Collected below are 11 crystals with the hcp structure and their density of states near the Fermi level and Fermi velocity, each value the result of a PBEsol calculation in Elk 10.4.9.

| crystal | DOS within 0.2 eV of the Fermi level (states/eV per atom) | mean Fermi velocity (×10⁵ m/s) |
|---|---|---|
| Sc | 1.94 | 2.368 |
| Lu | 1.63 | 3.123 |
| Ca | 1.18 | 3.277 |
| Nb | 1.35 | 4.934 |
| Ta | 1.25 | 4.966 |
| Re | 0.78 | 5.166 |
| Ru | 0.79 | 6.599 |
| Os | 0.58 | 7.983 |
| Cu | 0.33 | 9.558 |
| Mg | 0.41 | 9.913 |
| Na | 0.46 | 10.614 |

By and large, the higher the Fermi velocity, the lower the density of states near the Fermi level. Na and Cu go against this tendency. Na has the higher Fermi velocity (10.614 ×10⁵ m/s against 9.558 ×10⁵ m/s), yet its density of states near the Fermi level is higher than that of Cu: 0.46 states/eV per atom compared with 0.33 states/eV per atom. Looking at density of states near the Fermi level alone, Sc leads with 1.94 states/eV per atom, and Cu trails with 0.33 states/eV per atom.